### Calculated Fermi velocity and volume per atom for crystals of space group P4/mmm

Here we look at 8 crystals of space group P4/mmm. Their Fermi velocity and volume per atom were calculated with vdW-DF-cx in VASP and are given in the table. The mean atomic mass in the table is not a result of the calculations. It follows directly from the formula.

| crystal | mean Fermi velocity (×10⁵ m/s) | volume per atom (Å³) | mean atomic mass (u) |
|---|---|---|---|
| NiCu | 2.9 | 10.895 | 61 |
| AlGaIr2 | 3.4 | 13.672 | 120 |
| FePd | 4.6 | 13.237 | 81 |
| CuMo | 5.7 | 13.454 | 80 |
| CdSnS2 | 6.7 | 21.837 | 74 |
| AlGaNi2 | 7.0 | 11.870 | 54 |
| TiNbN2 | 7.7 | 10.178 | 42 |
| GaInSe2 | 8.2 | 22.777 | 86 |

On the whole, the volume per atom goes up with the mean atomic mass: where the mean atomic mass is higher, the volume per atom tends to be larger too. FePd and CdSnS2 go against this. Although FePd has the higher mean atomic mass of the two, 81 u against 74 u, its volume per atom is smaller, 13.237 Å³ against 21.837 Å³. Of the crystals in the table, GaInSe2 has the largest volume per atom, at 22.777 Å³, and TiNbN2 has the smallest volume per atom, at 10.178 Å³.